# Calculated elastic constant C44, elastic constant C11, formation energy and bulk modulus for crystals of three elements

Below are the elastic constant C44, elastic constant C11, formation energy and bulk modulus of 7 crystals of three elements. The calculations used r2SCAN+D3(BJ) as implemented in the unnamed code.

```
crystal      structure  C44 (GPa)  C11 (GPa)  formation energy (eV/atom)  bulk modulus (GPa)
Lu2Zr2O7         Fd-3m       88.5     336.12                      -3.748               185.4
YInO3              R32       65.0     276.42                      -2.847               164.0
Sc2ZnO4         spinel       95.9     250.59                      -3.225               168.4
YTlO3              R32       40.7     233.01                      -2.315               143.0
GeSeS             P3m1        9.6     150.64                      -0.245                39.4
MgCuBi    half-Heusler       42.4     107.03                      -0.146                68.5
Na6CdBr8         Fm-3m       10.2      44.61                      -1.823                20.9
```

There is a tendency for the formation energy to be lower when the bulk modulus is higher. MgCuBi and Na6CdBr8 run counter to this tendency. The bulk modulus of MgCuBi (68.5 GPa) exceeds that of Na6CdBr8 (20.9 GPa), whereas the formation energy of MgCuBi (-0.146 eV/atom) is higher than that of Na6CdBr8 (-1.823 eV/atom). MgCuBi has the highest formation energy in the table, -0.146 eV/atom, and Lu2Zr2O7 has the lowest formation energy, -3.748 eV/atom. For the 4 entries that contain oxygen, the mean formation energy comes to -3.034 eV/atom. The other entries average -0.738 eV/atom.